For 12 point defects in crystals that contain oxygen I calculated the maximum gap near the Fermi level and change in volume per atom with PBE, using VASP 6.6.1. The results are in the table.

| crystal | crystal structure | defect | max. gap near the Fermi level (eV) | change in volume (%) |
|---|---|---|---|---|
| LiSn2BiO6 | R3 | Zn-doped, cell of 40 atoms | 2.51 | -5.3 |
| Y2TaNbO8 | C2 | Zr-doped, cell of 24 atoms | 3.35 | -2.7 |
| NaLiNb2O6 | R3 | Mg-doped, cell of 40 atoms | 2.89 | -2.0 |
| MgZn5O6 | P31m | Al-doped, cell of 36 atoms | 1.11 | -0.1 |
| ZrTiO4 | I-4m2 | 20% Pd | 1.27 | 0.7 |
| HfO2 | P4_2/nmc | 12.5% F | 4.32 | 0.9 |
| AlGa3O6 | R3 | 8.33% N | 1.61 | 1.1 |
| AlGaO3 | C2/m | 25% Mg | 2.97 | 1.3 |
| SiO2 | rutile | 12.5% Al | 5.06 | 1.7 |
| MgZn3O4 | P3m1 | F-doped, cell of 32 atoms | 0.90 | 1.9 |
| SiGe3N4O2 | P1 | Se-doped, cell of 30 atoms | 2.07 | 4.0 |
| ZnBe3O4 | Amm2 | Cl-doped, cell of 32 atoms | 3.14 | 6.4 |

SiO2 with 12.5% Al had the largest maximum gap near the Fermi level in the table (5.06 eV), and F-doped MgZn3O4 had the smallest maximum gap near the Fermi level (0.90 eV). There was no clear trend between the maximum gap near the Fermi level and the change in volume per atom in this set. Taking only the 3 crystals that contain zinc, I got a mean maximum gap near the Fermi level of 1.72 eV. The others gave a mean of 2.89 eV.